We compute the mean nearest-neighbour distance, minimum optical phonon frequency and maximum zone-centre phonon frequency without LO shift of 10 crystals of four elements with PET-MAD-S 1.6, using UPET 0.3.1, and collect the results in the table below.

| crystal | mean nearest-neighbour distance (Å) | min. optical phonon at Γ (cm⁻¹) | max. phonon at Γ, no LO shift (cm⁻¹) |
|---|---|---|---|
| AlGa2BN4 (Cm) | 1.742 | 143 | 833.0 |
| Si5GeSnC5 (Pm) | 1.955 | 84 | 810.2 |
| Al2Ga3Sb3N2 (Imm2) | 2.164 | 58 | 696.1 |
| Na2CaZnF6 (P4/mmm) | 2.179 | -128 | 561.2 |
| Ga2In4As3N3 (Cm) | 2.222 | 48 | 513.8 |
| Li6WGeS8 (P-42m) | 2.298 | 25 | 477.6 |
| GaCuTeS (R3m) | 2.352 | 54 | 380.4 |
| K2HgSiSe4 (I-4) | 2.611 | 23 | 405.9 |
| In2SnTe2S2 (I-4m2) | 2.654 | -139 | 269.8 |
| HfTaZnPt (P4mm) | 2.793 | 78 | 185.2 |

- A higher maximum zone-centre phonon frequency without LO shift mostly goes with a smaller mean nearest-neighbour distance in this set.
- Compared with GaCuTeS, K2HgSiSe4 has a higher maximum zone-centre phonon frequency without LO shift (405.9 cm⁻¹ against 380.4 cm⁻¹), yet a larger mean nearest-neighbour distance (2.611 Å against 2.352 Å), contrary to the trend.
- The mean nearest-neighbour distance ranges from 1.742 Å for AlGa2BN4 to 2.793 Å for HfTaZnPt.

In this table, a negative frequency denotes an imaginary mode, and an imaginary mode shows that the structure is not stable in this form.